## Maximum gap near the Fermi level, change in volume per atom and distance to the site's neighbours of point defects in crystals that contain antimony

Consider the 13 point defects in crystals that contain antimony in the table below, whose maximum gap near the Fermi level, change in volume per atom and distance to the site's neighbours have been obtained from r2SCAN calculations run in VASP 6.6.1.

```json
[
  {"crystal": "K2Al2Sb2O7", "crystal structure": "P-3m1", "defect": "Si-doped, cell of 26 atoms", "max. gap near the Fermi level (eV)": 2.060, "change in volume (%)": -1.5, "mean distance to neighbours (Å)": 1.652},
  {"crystal": "AlGaSbAs", "crystal structure": "Pmm2", "defect": "C-doped, cell of 32 atoms", "max. gap near the Fermi level (eV)": 0.369, "change in volume (%)": -3.9, "mean distance to neighbours (Å)": 2.034},
  {"crystal": "B4SbAs3", "crystal structure": "Cm", "defect": "8.33% Si", "max. gap near the Fermi level (eV)": 0.885, "change in volume (%)": -0.5, "mean distance to neighbours (Å)": 2.040},
  {"crystal": "Al3Ga3SbAs3P2", "crystal structure": "P31m", "defect": "Si-doped, cell of 36 atoms", "max. gap near the Fermi level (eV)": 1.293, "change in volume (%)": -0.1, "mean distance to neighbours (Å)": 2.407},
  {"crystal": "AlGa3SbAs3", "crystal structure": "Pmm2", "defect": "Si-doped, cell of 32 atoms", "max. gap near the Fermi level (eV)": 0.575, "change in volume (%)": -0.2, "mean distance to neighbours (Å)": 2.410},
  {"crystal": "Al4SbAsP2", "crystal structure": "R3m", "defect": "Se-doped, cell of 32 atoms", "max. gap near the Fermi level (eV)": 0.839, "change in volume (%)": -1.8, "mean distance to neighbours (Å)": 2.548},
  {"crystal": "Li3SbTe4", "crystal structure": "P-43m", "defect": "P-doped, cell of 32 atoms", "max. gap near the Fermi level (eV)": 0.655, "change in volume (%)": -2.2, "mean distance to neighbours (Å)": 2.604},
  {"crystal": "Ga2SbAs", "crystal structure": "Pmm2", "defect": "16.7% Sn", "max. gap near the Fermi level (eV)": 0.264, "change in volume (%)": 1.9, "mean distance to neighbours (Å)": 2.610},
  {"crystal": "IrSb3", "crystal structure": "Im-3", "defect": "Ru-doped, cell of 32 atoms", "max. gap near the Fermi level (eV)": 0.333, "change in volume (%)": 0.0, "mean distance to neighbours (Å)": 2.611},
  {"crystal": "In4SbP3", "crystal structure": "P-43m", "defect": "S-doped, cell of 32 atoms", "max. gap near the Fermi level (eV)": 0.220, "change in volume (%)": 0.8, "mean distance to neighbours (Å)": 2.678},
  {"crystal": "AlGa2Sb2As", "crystal structure": "Imm2", "defect": "Te-doped, cell of 30 atoms", "max. gap near the Fermi level (eV)": 0.492, "change in volume (%)": 1.0, "mean distance to neighbours (Å)": 2.736},
  {"crystal": "Ga4CdSb4Se", "crystal structure": "R3m", "defect": "Bi-doped, cell of 40 atoms", "max. gap near the Fermi level (eV)": 0.285, "change in volume (%)": 1.1, "mean distance to neighbours (Å)": 2.760},
  {"crystal": "AlGaIn4Sb6", "crystal structure": "Pm", "defect": "Mg-doped, cell of 24 atoms", "max. gap near the Fermi level (eV)": 0.259, "change in volume (%)": -0.5, "mean distance to neighbours (Å)": 2.780}
]
```

The maximum gap near the Fermi level is largest for Si-doped K2Al2Sb2O7, at 2.060 eV, and smallest for S-doped In4SbP3, at 0.220 eV. There is a general tendency for the distance to the site's neighbours to be smaller in crystals whose maximum gap near the Fermi level is larger, even if not every pair follows it.

Se-doped Al4SbAsP2 and C-doped AlGaSbAs go against this tendency. Se-doped Al4SbAsP2 has the larger maximum gap near the Fermi level (0.839 eV against 0.369 eV), yet its distance to the site's neighbours is larger: 2.548 Å against 2.034 Å. We find another departure from the pattern in Te-doped AlGa2Sb2As and Ga2SbAs with 16.7% Sn. With 0.492 eV, the maximum gap near the Fermi level of Te-doped AlGa2Sb2As is larger than the 0.264 eV of Ga2SbAs with 16.7% Sn, and yet the distance to the site's neighbours of Te-doped AlGa2Sb2As, 2.736 Å, is larger than that of Ga2SbAs with 16.7% Sn, 2.610 Å.